For 8 crystals of three elements, longitudinal speed of sound and shear modulus were computed at the MACE-MPA-0 level with MACE 0.3.16, as listed below.

```
crystal	structure	longitudinal speed of sound (km/s)	shear modulus (GPa)
ZrVSi4	P2	7.92	105
WMo2N3	Cmc2_1	7.88	219
SiSn3O8	Immm	7.04	91
Ta2VN3	P3	5.90	94
LaScO3	P2_1/m	5.71	44
GaAlAs2	P3m1	5.24	33
BaNb2O6	P-31m	5.22	35
In4PN3	P-43m	5.07	37
```

Crystals with a higher shear modulus mostly have a higher longitudinal speed of sound as well. In4PN3 and GaAlAs2 go against this: In4PN3 has the higher shear modulus (37 GPa against 33 GPa), yet its longitudinal speed of sound is lower, 5.07 km/s against 5.24 km/s. Averaged over the 3 crystals that contain nitrogen, the shear modulus is 117 GPa. The remaining entries average 62 GPa.